Listed in the table are the density of states near the Fermi level and Fermi velocity of 10 crystals of space group R3m, computed with LDA (VWN) using the FLEUR MaX-R8.1 code. Keep in mind that a different method, PBE+D3(BJ), was used to relax the crystal structures before these calculations were done. The mean atomic mass, by contrast, is not a result of the calculations. It can be found from the formula.

```
crystal,DOS within 0.2 eV of the Fermi level (states/eV per atom),mean atomic mass (u),mean Fermi velocity (×10⁵ m/s)
NbTeS,1.050,84,2.11
NbSeS,0.889,68,2.33
NbS2,0.859,52,2.55
NbSe2,0.870,84,2.63
ReTeS,0.744,115,3.25
AuSbSeS,0.711,107,4.14
AuBiSeS,0.261,129,4.21
AlAuPBr,0.292,84,4.39
AlAuPI,0.366,95,4.98
SnSeS,0.340,77,5.91
```

The Fermi velocity is highest for SnSeS (5.91 ×10⁵ m/s) and lowest for NbTeS (2.11 ×10⁵ m/s). As a rule, though not without exceptions, the crystals whose density of states near the Fermi level is higher have a lower Fermi velocity. One exception is worth pointing out: AlAuPI has a higher density of states near the Fermi level than AuBiSeS (0.366 states/eV per atom against 0.261 states/eV per atom), but its Fermi velocity is higher, 4.98 ×10⁵ m/s compared with 4.21 ×10⁵ m/s.